### Calculated formation energy and mean nearest-neighbour distance for crystals of space group P-43m

Below you will find 6 crystals of space group P-43m. Their formation energy and mean nearest-neighbour distance were calculated with PET-OMAD-S, and UPET 0.3.1 was the program used.

```
crystal	formation energy (eV/atom)	mean nearest-neighbour distance (Å)
Si4Ge3C	0.1638	2.135
K3Li5S4	-1.0419	2.721
NaLiZn3Te4	-0.5157	2.683
Al3GaSb4	-0.1169	2.657
Ca4SiBr4	-1.3518	2.902
Ga3AlAs4	-0.3378	2.455
```

A quick scan shows that the mean nearest-neighbour distance ranges from 2.135 Å for Si4Ge3C up to 2.902 Å for Ca4SiBr4. One trend stands out: when the formation energy is higher, the mean nearest-neighbour distance is in most cases smaller. Exceptions do occur, such as Al3GaSb4 compared with Ga3AlAs4. With −0.1169 eV/atom against −0.3378 eV/atom, Al3GaSb4 has the higher formation energy, but its mean nearest-neighbour distance (2.657 Å) is larger than that of Ga3AlAs4 (2.455 Å).